**Distance to the site's neighbours, substitution energy and change in volume per atom for a set of tin-doped crystals that contain nitrogen**

Here we give the distance to the site's neighbours, substitution energy and change in volume per atom of 6 tin-doped crystals that contain nitrogen. The values come from PET-MAD-S 1.6 calculations in UPET 0.3.1.

```json
[
  {"crystal": "WMo7N8", "crystal structure": "Pmm2", "defect": "Sn-doped, cell of 32 atoms", "mean distance to neighbours (Å)": 2.4116, "substitution energy (eV)": 3.14, "change in volume (%)": 2.69},
  {"crystal": "TiN", "crystal structure": "rock salt", "defect": "Sn-doped, cell of 32 atoms", "mean distance to neighbours (Å)": 2.1647, "substitution energy (eV)": 6.06, "change in volume (%)": 2.06},
  {"crystal": "GaN", "crystal structure": "zinc blende", "defect": "Sn-doped, cell of 32 atoms", "mean distance to neighbours (Å)": 2.0507, "substitution energy (eV)": 1.62, "change in volume (%)": 1.87},
  {"crystal": "Zr3HfN4", "crystal structure": "R-3m", "defect": "Sn-doped, cell of 32 atoms", "mean distance to neighbours (Å)": 2.2991, "substitution energy (eV)": 6.01, "change in volume (%)": 0.82},
  {"crystal": "AlGaIn2N4", "crystal structure": "I-4", "defect": "Sn-doped, cell of 32 atoms", "mean distance to neighbours (Å)": 2.0938, "substitution energy (eV)": 0.08, "change in volume (%)": -0.30},
  {"crystal": "ScGaIn4N6", "crystal structure": "P3m1", "defect": "Sn-doped, cell of 36 atoms", "mean distance to neighbours (Å)": 2.0729, "substitution energy (eV)": -0.31, "change in volume (%)": -0.42}
]
```

Crystals with a higher substitution energy mostly have a larger change in volume per atom as well. There are exceptions. Sn-doped WMo7N8 and Sn-doped TiN are a counterexample. With 6.06 eV against 3.14 eV, Sn-doped TiN has the higher substitution energy. But its change in volume per atom is smaller: 2.06 %, against 2.69 % for Sn-doped WMo7N8. The substitution energy is highest for Sn-doped TiN (6.06 eV) and lowest for Sn-doped ScGaIn4N6 (-0.31 eV). The mean substitution energy is 0.46 eV for the 3 crystals that contain gallium, and 5.07 eV for the rest.